## Reading a table of crystals of space group R3m that contain oxygen: density, Poisson's ratio and Debye temperature

For this exercise we take 10 crystals of space group R3m that contain oxygen and tabulate their density, Poisson's ratio and Debye temperature. Every value was calculated with SevenNet-l3i5+D3(BJ), using SevenNet.

| crystal | density (g/cm³) | Poisson's ratio | elastic Debye temperature (K) |
|---|---|---|---|
| ScZnTlO4 | 6.682 | 0.3611 | 350.2 |
| AlInO3 | 5.692 | 0.3062 | 567.7 |
| ScZnInO4 | 5.343 | 0.3464 | 435.3 |
| ZnInTlO4 | 7.628 | 0.3754 | 298.7 |
| ScInCdO4 | 5.713 | 0.3815 | 347.6 |
| ZnAlTlO4 | 7.116 | 0.3665 | 364.8 |
| ZnGaTlO4 | 7.613 | 0.3690 | 340.4 |
| ScInO3 | 5.296 | 0.3375 | 457.7 |
| MgScGaO4 | 4.238 | 0.3229 | 571.3 |
| Cs2CdSeSO6 | 4.771 | 0.3054 | 231.9 |

Crystals with a higher Poisson's ratio tend, on the whole, to have a higher density as well. This does not hold for every pair. Although the Poisson's ratio of ScInCdO4 (0.3815) is higher than that of ZnAlTlO4 (0.3665), the density of ScInCdO4 is lower: 5.713 g/cm³ against 7.116 g/cm³. Down one group of the periodic table the density rises at every step: ZnAlTlO4 7.116 g/cm³, ZnGaTlO4 7.613 g/cm³, ZnInTlO4 7.628 g/cm³.